Mean nearest-neighbour distance and minimum direct gap of crystals that contain oxygen

Calculated mean nearest-neighbour distance and minimum direct gap of 8 crystals that contain oxygen (PBEsol+U, SIESTA).

| crystal | structure | mean nearest-neighbour distance (Å) | minimum direct gap (eV) |
|---|---|---|---|
| ScInCu2O4 | C2/m | 1.917 | 1.4 |
| MgSO4 | Cmcm | 1.587 | 5.4 |
| Zr2HfTiO8 | P-4m2 | 2.043 | 2.7 |
| ZrTi2Pb3O9 | Cmmm | 2.116 | 2.4 |
| TaVO5 | P2_1/m | 1.805 | 1.9 |
| SrHfO3 | I4/mcm | 2.174 | 4.1 |
| MgHfO3 | P4mm | 2.017 | 2.3 |
| HfTiPb2O6 | Imm2 | 2.095 | 2.6 |

Of all entries, MgSO4 has the largest minimum direct gap and ScInCu2O4 the smallest minimum direct gap, at 5.4 eV and 1.4 eV. Across the table, minimum direct gap and mean nearest-neighbour distance vary without a clear relation.